Calculated mean nearest-neighbour distance, formation energy and density of crystals of space group P6_3

Using r2SCAN as implemented in VASP 6.6.1, we computed the mean nearest-neighbour distance, formation energy and density of 10 crystals of space group P6_3. The table below summarizes these values. Unlike the other columns, the mean atomic mass comes from the formula rather than from the calculations.

```
crystal    mean nearest-neighbour distance (Å)  formation energy (eV/atom)  mean atomic mass (u)  density (g/cm³)
La3AgSnS7                                 2.55                     -1.7713                 72.31             5.02
Ge3As4                                    2.48                      0.1819                 73.94             4.59
La3AgGeS7                                 2.47                     -1.7832                 68.47             4.87
CsAlSiO4                                  1.86                     -3.0625                 36.00             3.68
KScSiO4                                   1.85                     -3.1205                 25.16             2.50
RbAlSiO4                                  1.84                     -3.0663                 29.22             3.20
KAlSiO4                                   1.83                     -3.0675                 22.59             2.60
KNaBeF4                                   1.80                     -3.2553                 21.01             2.32
NaBeAgF4                                  1.75                     -2.6532                 30.84             3.88
NaAlSiO4                                  1.75                     -2.9859                 20.29             2.44
```

Crystals with a higher formation energy tend to have a higher density as well. Compare NaAlSiO4 with RbAlSiO4. The formation energy is higher for NaAlSiO4 (-2.9859 eV/atom against -3.0663 eV/atom), but the density of NaAlSiO4 is lower (2.44 g/cm³ against 3.20 g/cm³).